Here I collect 7 crystals that contain selenium together with their basal-plane lattice thermal conductivity at 300 K, minimum direct gap and minimum optical phonon frequency. All values come from my own PBEsol calculations in the unnamed code.

| crystal | structure | basal-plane lattice thermal conductivity at 300 K (W/(m K)) | minimum direct gap (eV) | min. optical phonon at Γ (cm⁻¹) |
|---|---|---|---|---|
| Ga2Se3 | I4_1md | 1.6 | 1.729 | 42.6 |
| Zn3CdSeS3 | R3m | 11.6 | 1.432 | 63.0 |
| MgZn3Se4 | P3m1 | 12.2 | 1.411 | 37.6 |
| Zn5CdSe2S4 | P3m1 | 10.1 | 1.338 | 31.3 |
| Cd3Se2S | P3m1 | 6.4 | 0.570 | 22.0 |
| ZnCd3Se4 | P3m1 | 4.6 | 0.564 | 28.3 |
| ZnCd5Se6 | P3m1 | 4.7 | 0.500 | 21.7 |

If we sort the table by minimum direct gap, ZnCd5Se6 comes at one end with 0.500 eV and Ga2Se3 at the other with 1.729 eV. If I compare two crystals from the table, the one with the higher minimum optical phonon frequency more often than not has the larger minimum direct gap. Not every pair fits. For Zn3CdSeS3 and Ga2Se3 the minimum optical phonon frequency is 63.0 cm⁻¹ and 42.6 cm⁻¹, the minimum direct gap 1.432 eV and 1.729 eV, so Zn3CdSeS3 has the smaller minimum direct gap in spite of its higher minimum optical phonon frequency.